This table presents the defect formation energy and maximum shift of a host atom of 13 aluminium interstitials in crystals that contain aluminium. The values were computed with PET-OMat-S using UPET 0.3.1.

| crystal | crystal structure | defect | defect formation energy (eV) | max. shift of a host atom (Å) |
|---|---|---|---|---|
| AlSb | zinc blende | Al interstitial, cell of 33 atoms | 2.25 | 0.061 |
| Al2Au | antifluorite | Al interstitial, cell of 25 atoms | 1.85 | 0.095 |
| AlGaS3 | Cm | Al interstitial, cell of 31 atoms | 0.72 | 2.100 |
| Al3InO6 | R-3 | Al interstitial, cell of 31 atoms | 2.47 | 1.337 |
| Zr2AlC | P6_3/mmc | Al interstitial, cell of 33 atoms | −0.77 | 0.938 |
| AlCd2AgTe4 | Pmm2 | Al interstitial, cell of 33 atoms | 1.11 | 0.675 |
| Al | P6_3/mmc | Al interstitial, cell of 37 atoms | 2.97 | 1.156 |
| YAl3 | P6_3/mmc | Al interstitial, cell of 25 atoms | 3.40 | 1.212 |
| NbAl12 | Im-3 | Al interstitial, cell of 27 atoms | 1.40 | 0.685 |
| GaAlN2 | P3m1 | Al interstitial, cell of 37 atoms | 6.53 | 1.380 |
| AlGaO3 | R-3 | Al interstitial, cell of 41 atoms | 4.05 | 0.697 |
| ScAl3C3 | P6_3/mmc | Al interstitial, cell of 43 atoms | 3.72 | 0.388 |
| AlN | wurtzite | Al interstitial, cell of 49 atoms | 8.33 | 0.837 |

Of all the entries, the Al interstitial in AlN shows the highest defect formation energy (8.33 eV) and the Al interstitial in Zr2AlC the lowest (−0.77 eV). The defect formation energy and the maximum shift of a host atom show no evident connection across these crystals.